I used VASP 6.6.1 with PBE+U to calculate the volume per atom and maximum atomic spin moment for 9 crystals of space group R-3c. The table gives the values I obtained.

```
crystal,volume per atom (Å³),max. spin moment of an atom (μB)
Cs3Gd2Br9,41.0,6.86
Sr3ScNiO6,13.7,1.46
Ca3CrCoO6,11.9,2.93
Cr2Pb3O6,14.8,2.92
Ca4MnO6,12.6,3.06
Sr3MnSnO6,15.0,4.59
Ba3LiVO6,15.5,0.00
Sr3CrCoO6,13.0,2.94
Mn3CoCuO6,11.7,4.53
```

I also checked whether the maximum atomic spin moment depends on the volume per atom, but the values in the table show no clear link. Of all the crystals in the table, Cs3Gd2Br9 has the largest maximum atomic spin moment (6.86 μB) and Ba3LiVO6 the smallest (0.00 μB).